Gathered in the table are 8 crystals of space group Pm-3m, together with their shortest interatomic distances as calculated with the unnamed plane-wave code using PBE. The mean atomic mass given in the table is not a calculated result but follows directly from the chemical formula.

| crystal | shortest distance (Å) | mean atomic mass (u) |
|---|---|---|
| Pt | 2.625 | 195.08 |
| W3N4 | 2.108 | 86.79 |
| Ni | 2.332 | 58.69 |
| Cr | 2.341 | 52.00 |
| Pd | 2.615 | 106.42 |
| LaB6 | 1.660 | 29.11 |
| Mn3SiN | 1.860 | 41.38 |
| CaB6 | 1.674 | 14.99 |

- The largest shortest interatomic distance in the set belongs to Pt (2.625 Å), and the smallest to LaB6 (1.660 Å).
- In most of these crystals a larger shortest interatomic distance is matched by a higher mean atomic mass, although this holds as a tendency rather than a rule.
- One departure from the trend concerns Cr and W3N4. Although the shortest interatomic distance of Cr is larger, at 2.341 Å compared with 2.108 Å, its mean atomic mass is lower, 52.00 u against 86.79 u.
- The comparison of Pt and Pd is instructive: their shortest interatomic distances, 2.625 Å and 2.615 Å, nearly coincide, yet their mean atomic masses of 195.08 u and 106.42 u are clearly apart.